The elastic constant C44, elastic constant C11 and mean nearest-neighbour distance of crystals that contain zinc

For 7 crystals that contain zinc, the elastic constant C44, elastic constant C11 and mean nearest-neighbour distance come from calculations with LDA in VASP 6.6.1. The table collects them.

```json
[
  {"crystal": "Li3Zn (Fm-3m)", "C44 (GPa)": 24, "C11 (GPa)": 32, "mean nearest-neighbour distance (Å)": 2.6811},
  {"crystal": "ZnTe (zinc blende)", "C44 (GPa)": 35, "C11 (GPa)": 78, "mean nearest-neighbour distance (Å)": 2.6007},
  {"crystal": "ZnS (wurtzite)", "C44 (GPa)": 30, "C11 (GPa)": 137, "mean nearest-neighbour distance (Å)": 2.2974},
  {"crystal": "MnZn (CsCl type)", "C44 (GPa)": 132, "C11 (GPa)": 167, "mean nearest-neighbour distance (Å)": 2.5129},
  {"crystal": "MgZn2CdO4 (P-4m2)", "C44 (GPa)": 46, "C11 (GPa)": 205, "mean nearest-neighbour distance (Å)": 1.9810},
  {"crystal": "TiZnNi2 (Heusler)", "C44 (GPa)": 106, "C11 (GPa)": 227, "mean nearest-neighbour distance (Å)": 2.4812},
  {"crystal": "Ca2ZnO3 (P-3m1)", "C44 (GPa)": 66, "C11 (GPa)": 235, "mean nearest-neighbour distance (Å)": 2.2471}
]
```

The elastic constant C11 and the mean nearest-neighbour distance tend to move in opposite directions. A higher elastic constant C11 usually comes with a smaller mean nearest-neighbour distance. An exception to the trend: MnZn has a higher elastic constant C11 than ZnS (167 GPa against 137 GPa), but a larger mean nearest-neighbour distance (2.5129 Å against 2.2974 Å). The mean nearest-neighbour distance ranges from 1.9810 Å for MgZn2CdO4 to 2.6811 Å for Li3Zn.